### Volume per atom and density in crystals of space group Pmc2_1, computed values

For 11 crystals of space group Pmc2_1, volume per atom and density were computed using PBE in VASP 6.6.1, and the results are collected below. The column for mean atomic mass is taken from the formula of each crystal. PBE usually gives volumes slightly larger than measured, and so densities slightly too low.

```
crystal   volume per atom (Å³)  mean atomic mass (u)  density (g/cm³)
NiIrSi2                 13.396                    77             9.52
FePdB2                   9.217                    46             8.28
TiSiO4                  19.509                    23             1.99
In2SbAs                 32.991                   107             5.36
Mg2SeS                  24.890                    40             2.66
PdIrSi2                 14.792                    89             9.96
Co2SiGe                 12.439                    55             7.29
CoNi3Si4                12.104                    43             5.96
PtIrSi2                 14.915                   111            12.34
TaNbN2                  13.021                    75             9.62
MnZnO2                  13.018                    38             4.86
```

At 12.34 g/cm³, the density of PtIrSi2 is the highest in the set, while TiSiO4 sits at the bottom with 1.99 g/cm³. Crystals with a higher density mostly have a higher mean atomic mass as well, though not in every case. FePdB2 and In2SbAs go against this: FePdB2 has the higher density (8.28 g/cm³ against 5.36 g/cm³), yet its mean atomic mass is lower, 46 u against 107 u. More room per atom (32.991 Å³ against 9.217 Å³) makes In2SbAs less dense than FePdB2, even though its atoms are heavier. That follows from density being mean atomic mass divided by volume per atom.